Maximum gap near the Fermi level, distance to the site's neighbours and change in volume per atom in a set of point defects in crystals that contain sulfur

For 11 point defects in crystals that contain sulfur, the maximum gap near the Fermi level, distance to the site's neighbours and change in volume per atom were calculated with PBE+D3(BJ), using VASP 6.6.1, and the results are collected in the following table.

| crystal | crystal structure | defect | max. gap near the Fermi level (eV) | mean distance to neighbours (Å) | change in volume (%) |
|---|---|---|---|---|---|
| Hf4Se7S | Cm | Te-doped, cell of 24 atoms | 0.240 | 2.8758 | 1.622 |
| Mo4Se7S | P3m1 | Cl-doped, cell of 36 atoms | 0.599 | 2.4797 | -0.684 |
| W2Mo2Se3S5 | P3m1 | 11.1% Sb | 0.604 | 2.7888 | 0.670 |
| MoS2 | P6_3/mmc | W-doped, +2.4% biaxial strain in the (0001) plane, cell of 24 atoms | 0.604 | 2.4156 | 0.054 |
| Hf2TiS6 | C2/m | I-doped, cell of 27 atoms | 0.596 | 2.8822 | 3.590 |
| GaInSeS | P3m1 | 8.33% As | 0.222 | 2.5679 | 0.295 |
| MoSeS | P-6m2 | P-doped, cell of 24 atoms | 0.427 | 2.4254 | -1.185 |
| Al2Cu2Bi2S3Cl8 | P6_3/m | Pb-doped, cell of 34 atoms | 0.980 | 2.9078 | 0.425 |
| WMo3Se5S3 | P3m1 | 6.67% As | 0.623 | 2.5286 | -0.813 |
| HfS2 | CdI2 type | 16.7% N, +3% biaxial strain in the (0001) plane | 1.697 | 2.0527 | -5.714 |
| WMoS4 | R3m | In-doped, cell of 24 atoms | 0.567 | 2.5387 | 3.063 |

As the change in volume per atom increases, the distance to the site's neighbours mostly increases too. An exception is In-doped WMoS4. Its change in volume per atom of 3.063 % exceeds the 0.425 % of Pb-doped Al2Cu2Bi2S3Cl8, but its distance to the site's neighbours, 2.5387 Å, is smaller than that of Pb-doped Al2Cu2Bi2S3Cl8, 2.9078 Å.

A further exception is found when W-doped MoS2 is compared with WMo3Se5S3 with 6.67% As: W-doped MoS2 has the larger change in volume per atom (0.054 % against -0.813 %), yet its distance to the site's neighbours is smaller than that of WMo3Se5S3 with 6.67% As (2.4156 Å against 2.5286 Å). The change in volume per atom ranges from -5.714 % for HfS2 with 16.7% N to 3.590 % for I-doped Hf2TiS6.